Calculations with PBE in the unnamed code give the minimum direct gap, mean nearest-neighbour distance and surface energy of the 20 films with (010) faces listed here.

```
crystal,crystal structure,film,minimum direct gap (eV),mean nearest-neighbour distance (Å),surface energy (J/m²)
ScTaO4(010),C2/c,10.8 Å,3.7,1.9337,0.86
GaInAsP(010),Cm,4.1 Å,1.9,2.3999,0.37
Zn4Te2SeS(010),Cm,8.3 Å,1.9,2.4258,0.24
LiInSe2(010),Pna2_1,12.8 Å,1.8,2.5525,0.34
ZnCdHgTe3(010),Imm2,4.6 Å,1.5,2.7018,0.13
Al2GaAs2P(010),Cm,8.0 Å,1.4,2.3933,0.71
YGaIn2N4(010),Cm,3.6 Å,1.4,1.9709,0.94
Sc3AlN4(010),C2/m,6.2 Å,1.4,1.9846,2.35
MgCd3O4(010),Cm,5.3 Å,1.2,2.0466,0.82
Al2Ga2AsN3(010),Cm,5.1 Å,1.1,1.9420,0.74
ScAlIn2N4(010),Cm,8.6 Å,1.1,1.9816,1.31
Cd2HgTe2Se(010),Imm2,6.9 Å,1.1,2.7423,0.19
Ga3InN4(010),Cm,8.3 Å,1.0,1.9467,1.39
AlGaIn2Sb4(010),Cm,9.1 Å,0.9,2.7308,0.39
Ga2In3As2P3(010),Cm,6.2 Å,0.9,2.4627,0.58
AlGaIn2P4(010),Cm,6.1 Å,0.8,2.4154,0.72
SiGeSnN4(010),P2_1/m,6.3 Å,0.6,1.7734,1.66
NaCuO2(010),C2/m,6.9 Å,0.6,1.8634,1.60
CoP2(010),P2_1/c,5.5 Å,0.6,2.1736,1.49
Cu2GeS3(010),Cc,11.3 Å,0.4,2.2573,0.37
```

The mean nearest-neighbour distance ranges from 1.7734 Å for SiGeSnN4(010) to 2.7423 Å for Cd2HgTe2Se(010). There is a tendency for the mean nearest-neighbour distance to be smaller where the surface energy is higher. The trend does not hold everywhere. Compared with Al2Ga2AsN3(010), CoP2(010) has a higher surface energy (1.49 J/m² against 0.74 J/m²), but its mean nearest-neighbour distance is larger (2.1736 Å against 1.9420 Å).